The table lists defect formation energy, maximum shift of a host atom and maximum gap near the Fermi level for 10 point defects in crystals that contain oxygen, all calculated at the PBEsol level with VASP.

| crystal | crystal structure | defect | defect formation energy (eV) | max. shift of a host atom (Å) | max. gap near the Fermi level (eV) |
|---|---|---|---|---|---|
| CoAgO2 | R-3m | Ag vacancy, cell of 27 atoms | 0.5 | 0.0 | 0.3 |
| GeO2 | P4_2/mnm | H interstitial, cell of 25 atoms | 1.6 | 0.3 | 1.7 |
| K2Sn2O3 | I2_13 | K interstitial, cell of 29 atoms | 2.9 | 0.5 | 1.1 |
| TiGeO4 | Cmmm | O vacancy (next to 1 Ge and 2 Ti), cell of 23 atoms | 4.5 | 0.7 | 1.1 |
| BaCaW2O8 | I-4 | O vacancy (site 1 of 2), cell of 23 atoms | 5.5 | 0.3 | 2.4 |
| MgZn2CdO4 | Cm | Zn vacancy (site 1 of 2), cell of 31 atoms | 5.9 | 0.3 | 0.9 |
| Y2TaNbO8 | C2 | O vacancy (site 2 of 4), cell of 23 atoms | 6.0 | 0.1 | 2.5 |
| MgO | P4_2/mnm | Mg vacancy, cell of 31 atoms | 8.9 | 0.3 | 3.1 |
| CaSeO4 | I4_1/a | Ca vacancy, cell of 23 atoms | 11.1 | 0.2 | 3.3 |
| Si2N2O | Cmc2_1 | Si vacancy, cell of 29 atoms | 13.3 | 0.2 | 4.2 |

A larger maximum gap near the Fermi level tends to come with a higher defect formation energy in this set. Compare the H interstitial in GeO2 with the Zn vacancy in MgZn2CdO4. The maximum gap near the Fermi level of the H interstitial in GeO2 is 1.7 eV, that of the Zn vacancy in MgZn2CdO4 0.9 eV, and yet the defect formation energy of the H interstitial in GeO2 (1.6 eV) is lower than that of the Zn vacancy in MgZn2CdO4 (5.9 eV). Of all entries, the Si vacancy in Si2N2O has the largest maximum gap near the Fermi level (4.2 eV) and the Ag vacancy in CoAgO2 the smallest (0.3 eV). For these neutral defects, energies are taken with atoms exchanged with the pure elements.